The table lists the calculated net spin moment per atom, degree of spin polarisation near the Fermi level and density of states near the Fermi level of 8 crystals that contain nickel, obtained with PBE in FLEUR. The calculations use structures previously relaxed with LDA. The column of mean atomic mass comes from the formula, not from the calculations.

\begin{tabular}{lrrrrr}
\hline
crystal & structure & mean atomic mass (u) & net moment per atom (μB) & degree of spin polarisation (\%) & DOS within 0.2 eV of the Fermi level (states/eV per atom) \\
\hline
FeNi & CsCl type & 57.3 & 1.694 & 78.7 & 1.5 \\
Fe2CoNi & P4/mmm & 57.3 & 1.915 & 75.0 & 1.1 \\
Co4Ni3Cu & Pmmm & 59.4 & 1.067 & 72.2 & 1.1 \\
Co2Ni2Cu & R3m & 59.8 & 0.854 & 67.7 & 1.0 \\
FeNi3 & Cu3Au type & 58.0 & 1.172 & 57.6 & 0.7 \\
MnNiP & P-62m & 48.2 & 0.728 & 64.5 & 0.6 \\
In2CoNi & P4/mmm & 86.8 & 0.148 & 4.5 & 0.5 \\
Fe2CoNiB4 & Pm & 34.1 & 0.124 & 61.8 & 0.5 \\
\hline
\end{tabular}

In general, the density of states near the Fermi level is higher for crystals whose net spin moment per atom is larger. One exception is Fe2CoNi, whose net spin moment per atom (1.915 μB) is larger than that of FeNi (1.694 μB) while its density of states near the Fermi level (1.1 states/eV per atom) is lower than that of FeNi (1.5 states/eV per atom). Among these crystals, Fe2CoNi has the largest net spin moment per atom, at 1.915 μB, and Fe2CoNiB4 the smallest net spin moment per atom, at 0.124 μB.